Values of net spin moments per atom obtained for crystals that contain vanadium

The table below lists the net spin moments per atom of 8 crystals that contain vanadium, as calculated with HSEsol in the unnamed plane-wave code. These calculations were based on structures that had earlier been relaxed with PBEsol. No calculation was needed for the mean atomic mass, which was derived from the formula of each crystal.

```
crystal	structure	net moment per atom (μB)	mean atomic mass (u)
TiV3O6	R3	0.10	29.67
TiVO4	Pmc2_1	0.17	27.13
VGaCu4O8	I-4m2	0.29	35.92
NbVO4	Cmmm	0.33	34.64
VO2	rutile	0.33	27.65
NbVO4	I-4m2	0.33	34.64
VSbO4	I-4m2	0.33	39.45
VBO3	R-3c	0.40	21.95
```

- The mean atomic mass and the net spin moment per atom did not appear to be related in any clear way for these crystals.
- For TiVO4 and VO2, the mean atomic mass was close (27.13 u and 27.65 u), whereas the net spin moment per atom was not: 0.17 μB for TiVO4 and 0.33 μB for VO2.
- The net spin moment per atom ranged from 0.10 μB for TiV3O6 to 0.40 μB for VBO3.